Calculations with SevenNet-l3i5 in SevenNet supply the mean nearest-neighbour distance, formation energy and density of 9 crystals of space group Cm, which the following table sets side by side. The formula alone fixes the mean atomic mass, so this column is not a computed result.

\begin{tabular}{lrrrr}
\hline
crystal & mean atomic mass (u) & mean nearest-neighbour distance (Å) & formation energy (eV/atom) & density (g/cm³) \\
\hline
Mg2TiSiO6 & 22.06 & 1.7899 & -2.80 & 3.25 \\
Rb6AlGaO6 & 50.39 & 2.2504 & -1.73 & 4.02 \\
Al2GaSb2As & 73.69 & 2.5797 & -0.23 & 4.37 \\
ScGaO3 & 32.54 & 1.9621 & -2.61 & 4.64 \\
Zn2Al3InO8 & 32.47 & 1.9292 & -2.26 & 4.98 \\
Ga2InAs3 & 79.84 & 2.5212 & -0.30 & 5.16 \\
AlGaIn3Sb5 & 105.00 & 2.7453 & -0.13 & 5.16 \\
Al5CuIr & 55.81 & 2.5845 & -0.42 & 6.15 \\
La4B2N2O3 & 59.39 & 1.9370 & -2.12 & 6.77 \\
\hline
\end{tabular}

- No crystal here has a mean nearest-neighbour distance above that of AlGaIn3Sb5, 2.7453 Å, and none falls below that of Mg2TiSiO6, 1.7899 Å.
- Crystals with a higher formation energy mostly have a larger mean nearest-neighbour distance as well.
- Compare Al2GaSb2As with Al5CuIr. The formation energy is higher for Al2GaSb2As, -0.23 eV/atom against -0.42 eV/atom, and still the mean nearest-neighbour distance of Al2GaSb2As is smaller: 2.5797 Å against 2.5845 Å.